**Distance to the site's neighbours and substitution energy of germanium-doped crystals**

The table holds 7 germanium-doped crystals. It lists their distance to the site's neighbours and substitution energy. UPET was used to compute these with PET-OMat-S.

```
crystal    crystal structure                                                                defect  mean distance to neighbours (Å)  substitution energy (eV)
LaYAl2O6                 R32                                            Ge-doped, cell of 40 atoms                           1.9268                      4.87
AlP                 wurtzite                                            Ge-doped, cell of 36 atoms                           2.4227                      2.13
ZnAlGaSe4                I-4                                            Ge-doped, cell of 35 atoms                           2.4499                      1.38
Ga2InBAs4                 Pm                                            Ge-doped, cell of 32 atoms                           2.5825                      0.87
Al3Cu2                 P-3m1  Ge-doped, +1.6% biaxial strain in the (0001) plane, cell of 45 atoms                           2.7964                      0.75
GaBP2                   P3m1                                            Ge-doped, cell of 36 atoms                           2.2994                      0.60
InBP2                    R3m                                            Ge-doped, cell of 28 atoms                           2.3596                     -0.38
```

The highest substitution energy belongs to Ge-doped LaYAl2O6, with 4.87 eV. The lowest belongs to Ge-doped InBP2, with -0.38 eV. In this table, the distance to the site's neighbours and the substitution energy show no clear relation. 3 crystals contain boron. Their mean substitution energy is 0.36 eV. The mean for the others is 2.28 eV.

Each defect is neutral. Its energy assumes that atoms come from or go to the pure elements.